**Crystals that contain tin: computed elastic constant C12, mean nearest-neighbour distance and shear modulus**

The following table holds the elastic constant C12, mean nearest-neighbour distance and shear modulus of 11 crystals that contain tin. All values come from calculations with PBEsol in VASP.

```
crystal,C12 (GPa),mean nearest-neighbour distance (Å),shear modulus (GPa)
RbSnF3 (cubic perovskite),23.3,2.528,15.7
CsSnF3 (cubic perovskite),26.5,2.550,17.8
ZnCdNiSn (P3m1),54.9,2.515,21.4
GeSn3Se4 (R3m),24.3,2.791,24.6
CaSn3S4 (Pm-3m),17.9,2.862,32.1
SnSiO3 (R-3),69.8,1.854,39.6
LiMgRhSn (F-43m),82.1,2.748,47.6
Si3Ge2Sn (P3m1),39.7,2.427,47.9
HfNi2Sn (Heusler),152.4,2.682,55.3
VCoSn (half-Heusler),106.7,2.481,60.5
Si4SnC5 (R3m),103.0,1.902,150.7
```

The shear modulus spans from 15.7 GPa for RbSnF3 to 150.7 GPa for Si4SnC5. The table shows a tendency for the shear modulus to increase with the elastic constant C12.

CsSnF3 departs from this tendency. Its elastic constant C12 is higher than that of CaSn3S4 (26.5 GPa against 17.9 GPa), but its shear modulus is lower (17.8 GPa against 32.1 GPa). The 3 crystals that contain silicon have a mean shear modulus of 79.4 GPa, and the others have one of 34.4 GPa.